# Computed minimum direct gap and density across crystals that contain caesium

Using GPAW with PBE, the minimum direct gap and density were calculated for 9 crystals that contain caesium, and the table below gives the values.

```
crystal            structure  minimum direct gap (eV)  density (g/cm³)
CsSnBr2Cl             P4/mmm                    0.645              3.8
CsSnBrCl2             P4/mmm                    0.646              3.6
Cs2SnPbI6             P4/mmm                    0.841              4.4
CsGeCl3     cubic perovskite                    1.034              3.4
Cs2GePbBr6            P4/mmm                    1.038              4.3
Cs2TeI6                Fm-3m                    1.709              4.3
CsGeI2Br                Pmmm                    1.885              4.4
Cs2CdCl4              I4/mmm                    3.481              3.5
CsSrI3                    P1                    3.894              3.6
```

Within this set, the minimum direct gap and the density do not follow each other in any clear way.